### Computed defect formation energy, maximum shift of a host atom and outward shift of the neighbours for a set of point defects in crystals that contain germanium

Below are 6 point defects in crystals that contain germanium with their defect formation energy, maximum shift of a host atom and outward shift of the neighbours. All values were calculated with r2SCAN using GPAW.

| crystal | crystal structure | defect | defect formation energy (eV) | max. shift of a host atom (Å) | mean outward shift of neighbours (Å) |
|---|---|---|---|---|---|
| SiGeSn2O8 | Immm | Ge-on-Sn antisite, cell of 24 atoms | 0.4 | 0.1 | −0.086 |
| Si4GeC | P3m1 | Si vacancy (site 4 of 4), cell of 23 atoms | 1.8 | 0.2 | −0.190 |
| Si11Ge | Pmm2 | Si vacancy (site 6 of 7), cell of 23 atoms | 3.9 | 0.2 | −0.098 |
| Si3Ge5 | P3m1 | Ge vacancy (site 5 of 5), cell of 31 atoms | 3.4 | 0.3 | −0.077 |
| Si3Ge | Pm | Si vacancy (site 1 of 9), cell of 23 atoms | 3.4 | 0.3 | −0.037 |
| GeAsSe | – | As vacancy, sheet, cell of 23 atoms | 2.0 | 0.9 | −0.012 |

Outward shift of the neighbours ranges from −0.190 Å for the Si vacancy in Si4GeC to −0.012 Å for the As vacancy in GeAsSe. The tendency is clear but not strict: a larger outward shift of the neighbours usually means a larger maximum shift of a host atom. Compare the Ge-on-Sn antisite in SiGeSn2O8 with the Si vacancy in Si4GeC: outward shift of the neighbours −0.086 Å against −0.190 Å, maximum shift of a host atom 0.1 Å against 0.2 Å. The outward shift of the neighbours of the Ge-on-Sn antisite in SiGeSn2O8 is larger, yet its maximum shift of a host atom is smaller. All defects here are neutral. Energies are given for atom exchange with the pure elements.